Calculations with PBEsol in the unnamed code give the Young's modulus and bulk modulus of 17 crystals of two elements, collected in the table below.

```
crystal  structure  Young's modulus (GPa)  bulk modulus (GPa)
SnO2         I-42d                   15.1                  13
InBr          Cmcm                   25.3                  22
NaAg2       P6/mmm                   49.5                  56
GdBi     rock salt                   78.6                  56
MoPb2       P6_222                  121.8                 105
Ti4Al3      P6/mmm                  231.6                 122
PdSe     rock salt                   69.4                 130
Al3Fe4      I4/mmm                  176.3                 133
TiNb3       P4/mmm                   45.5                 161
GeC           P3m1                  358.8                 186
V5Au          Cmmm                  203.7                 203
HfO2        Pca2_1                  292.2                 222
Al3Pt5        Cmmm                  223.1                 226
V7Ir        I4/mmm                  218.1                 229
SiC4          R-3m                  625.7                 301
Ta2Re3        R-3m                  391.6                 315
Fe7Ru        P-6m2                  493.9                 325
```

Where the bulk modulus is higher, the Young's modulus is mostly higher too. Not every pair fits. With a bulk modulus of 161 GPa, TiNb3 is ahead of MoPb2 at 105 GPa, but its Young's modulus of 45.5 GPa is lower than the 121.8 GPa of MoPb2. A further case is V7Ir set beside GeC. Here the higher bulk modulus belongs to V7Ir, 229 GPa against 186 GPa, yet V7Ir comes out with a Young's modulus of 218.1 GPa, which is lower than the 358.8 GPa of GeC. Fe7Ru tops the list for bulk modulus with 325 GPa, while SnO2 comes last with 13 GPa.